Substitution energy and change in volume per atom of gallium-doped crystals

This table covers 9 gallium-doped crystals. The columns give substitution energy and change in volume per atom, calculated with PBEsol in VASP.

```
crystal    crystal structure                      defect  substitution energy (eV)  change in volume (%)
Si3Ge3SnC               Pmm2  Ga-doped, cell of 32 atoms                     -0.75                  -2.2
MgPbSeS                  R3m  Ga-doped, cell of 28 atoms                      0.77                  -1.9
In2S3                   P6_1  Ga-doped, cell of 30 atoms                     -0.05                  -1.5
Hg2SeS                  P3m1  Ga-doped, cell of 36 atoms                     -0.70                  -0.7
Ta3Al5                P4/mmm  Ga-doped, cell of 32 atoms                      0.05                   0.0
RuSi                   P2_13  Ga-doped, cell of 32 atoms                      0.86                   0.5
ScAlO3                   R32  Ga-doped, cell of 40 atoms                      2.85                   0.8
Ge3N4                  I-43d  Ga-doped, cell of 28 atoms                      0.64                   0.8
Y2Si2O7                 C2/m  Ga-doped, cell of 33 atoms                      5.77                   2.4
```

- Ga-doped Y2Si2O7 has the highest substitution energy in the table, 5.77 eV. The lowest substitution energy belongs to Ga-doped Si3Ge3SnC, with -0.75 eV.
- Crystals with a larger change in volume per atom mostly have a higher substitution energy as well.
- Ga-doped Hg2SeS and Ga-doped MgPbSeS break the trend. The change in volume per atom is larger for Ga-doped Hg2SeS (-0.7 %) than for Ga-doped MgPbSeS (-1.9 %). The substitution energy is lower for Ga-doped Hg2SeS (-0.70 eV) than for Ga-doped MgPbSeS (0.77 eV).